### Computed mean nearest-neighbour distance and formation energy of crystals that contain antimony

For 9 crystals that contain antimony we compute the mean nearest-neighbour distance and formation energy with PBEsol in GPAW. The table gives the values. The column for the mean atomic mass follows from each formula and needs no calculation.

```
crystal              mean nearest-neighbour distance (Å)  mean atomic mass (u)  formation energy (eV/atom)
Ga3Bi2Sb (P3m1)                                   2.6927                   125                       −0.02
In3Sb2As (P3m1)                                   2.7199                   110                       −0.11
Zn2SnPbSb2As2 (C2)                                2.5584                   106                        0.00
Sb4Te3Se2S (C2/m)                                 2.8694                   106                       −0.18
Ge2Sb2Te3SeS (Cm)                                 2.6946                    98                       −0.10
In3SbAsP (Cm)                                     2.6048                    95                       −0.15
Ca6SbAsN2 (Fm-3m)                                 2.5799                    47                       −1.15
NbSbO4 (Cmmm)                                     2.0233                    46                       −2.00
Li4Fe4SbAsP2 (I4mm)                               2.3987                    42                       −0.50
```

Zn2SnPbSb2As2 has the highest formation energy in the table (0.00 eV/atom), and NbSbO4 has the lowest formation energy (−2.00 eV/atom). In most cases a higher formation energy comes with a higher mean atomic mass. A comparison of Zn2SnPbSb2As2 and In3Sb2As runs against this tendency. Zn2SnPbSb2As2 has the higher formation energy of the two (0.00 eV/atom against −0.11 eV/atom), while its mean atomic mass (106 u) is lower than that of In3Sb2As (110 u).